Crystals of space group Pm-3m: calculated lattice parameter a and shear modulus

The table lists the lattice parameter a and shear modulus of 8 crystals of space group Pm-3m, as calculated with PBEsol in the unnamed code.

| crystal | a (Å) | shear modulus (GPa) |
|---|---|---|
| TiCr3N4 | 4.1182 | 157.6 |
| Ti3CrN4 | 4.1742 | 184.1 |
| Ti4C3N | 4.2690 | 207.7 |
| Hf3VN4 | 4.4351 | 166.5 |
| Y3InN | 4.7606 | 70.1 |
| Lu4SeS3 | 5.3718 | 43.2 |
| Al4SbAs3 | 5.3762 | 19.1 |
| Ba3InO | 5.4170 | 17.5 |

On the whole, a larger lattice parameter a goes together with a lower shear modulus in this table. An exception is found in Ti4C3N and TiCr3N4: although the lattice parameter a of Ti4C3N is larger (4.2690 Å against 4.1182 Å), its shear modulus is higher than that of TiCr3N4 (207.7 GPa against 157.6 GPa).